The values below are calculated with PET-OMat-S in UPET 0.3.1 and cover the defect formation energy, maximum shift of a host atom and outward shift of the neighbours of 9 point defects in crystals that contain iron.

| crystal | crystal structure | defect | defect formation energy (eV) | max. shift of a host atom (Å) | mean outward shift of neighbours (Å) |
|---|---|---|---|---|---|
| FeAs2 | Pnnm | Fe-on-As antisite, cell of 24 atoms | 3.04 | 0.104 | 0.013 |
| LiFeAs | P4/nmm | As vacancy, cell of 23 atoms | 2.62 | 0.137 | -0.129 |
| FeNi | Fmmm | Ni vacancy (next to 7 Fe and 5 Ni), cell of 31 atoms | 1.70 | 0.088 | -0.030 |
| FeCo2Si | Heusler | Fe-on-Si antisite, cell of 32 atoms | 1.17 | 0.035 | 0.035 |
| Fe3Ge | Cu3Au type | Fe vacancy, cell of 31 atoms | 1.11 | 0.043 | -0.033 |
| Fe8Co3Ni | Pm-3m | Fe-on-Co antisite, cell of 24 atoms | 0.55 | 0.011 | 0.011 |
| FeCo4Ni3 | P-4m2 | Ni-on-Fe antisite, cell of 32 atoms | 0.21 | 0.020 | -0.005 |
| GaFe3Co4 | P4/mmm | Ga-on-Fe antisite (site 3 of 3), cell of 32 atoms | -0.25 | 0.030 | 0.024 |
| FeNi6Os | C2/m | Fe-on-Os antisite, cell of 32 atoms | -0.84 | 0.025 | -0.005 |

In most cases, the crystal with the larger maximum shift of a host atom also has the higher defect formation energy. Compared with the Fe-on-Co antisite in Fe8Co3Ni, the Ga-on-Fe antisite in GaFe3Co4 has a larger maximum shift of a host atom (0.030 Å against 0.011 Å) but a lower defect formation energy (-0.25 eV against 0.55 eV), contrary to the trend. For the 4 crystals that contain nickel, we find a mean defect formation energy of 0.41 eV. The remaining crystals average 1.54 eV. The highest defect formation energy belongs to the Fe-on-As antisite in FeAs2, with 3.04 eV. At the other end, the defect formation energy of the Fe-on-Os antisite in FeNi6Os is lowest, with -0.84 eV. We treat the defects as neutral and take the pure elements as the reservoirs for exchanged atoms.